**A comparison of effective electron mass, formation energy and density across crystals that contain iodine**

Listed below are the effective electron mass, formation energy and density of 10 crystals that contain iodine, each of them calculated at the PBEsol level with GPAW 26.7.0.

```json
[
  {"crystal": "KIF2", "structure": "R-3m", "electron mass (mₑ)": 2.14, "formation energy (eV/atom)": -1.851, "density (g/cm³)": 3.620},
  {"crystal": "Cs2NaI3", "structure": "P-3m1", "electron mass (mₑ)": 0.32, "formation energy (eV/atom)": -1.596, "density (g/cm³)": 3.929},
  {"crystal": "MgInS2I", "structure": "P2/m", "electron mass (mₑ)": 0.18, "formation energy (eV/atom)": -0.729, "density (g/cm³)": 4.187},
  {"crystal": "Cs3RbBa4I12", "structure": "Pm", "electron mass (mₑ)": 0.95, "formation energy (eV/atom)": -1.908, "density (g/cm³)": 4.473},
  {"crystal": "Cs3I2Br", "structure": "Cmmm", "electron mass (mₑ)": 0.29, "formation energy (eV/atom)": -1.775, "density (g/cm³)": 4.657},
  {"crystal": "LiInPI", "structure": "R3m", "electron mass (mₑ)": 0.40, "formation energy (eV/atom)": -0.581, "density (g/cm³)": 4.762},
  {"crystal": "In2ICl", "structure": "C2/m", "electron mass (mₑ)": 0.19, "formation energy (eV/atom)": -0.690, "density (g/cm³)": 5.223},
  {"crystal": "In2IBr", "structure": "C2/m", "electron mass (mₑ)": 0.18, "formation energy (eV/atom)": -0.658, "density (g/cm³)": 5.601},
  {"crystal": "TlPbI3", "structure": "cubic perovskite", "electron mass (mₑ)": 0.13, "formation energy (eV/atom)": -0.632, "density (g/cm³)": 5.618},
  {"crystal": "Cu4I3Cl", "structure": "Cm", "electron mass (mₑ)": 0.18, "formation energy (eV/atom)": -0.286, "density (g/cm³)": 5.646}
]
```

Within this set, Cu4I3Cl has the highest formation energy, at -0.286 eV/atom, whereas Cs3RbBa4I12 has the lowest formation energy, at -1.908 eV/atom. The formation energy and the density broadly move together in this set, so that crystals with a higher formation energy mostly show a higher density as well. The comparison between Cs2NaI3 and Cs3RbBa4I12 does not fit this picture. The formation energy of Cs2NaI3 is -1.596 eV/atom, higher than the -1.908 eV/atom of Cs3RbBa4I12, but the density of Cs2NaI3 is lower, at 3.929 g/cm³ compared with 4.473 g/cm³.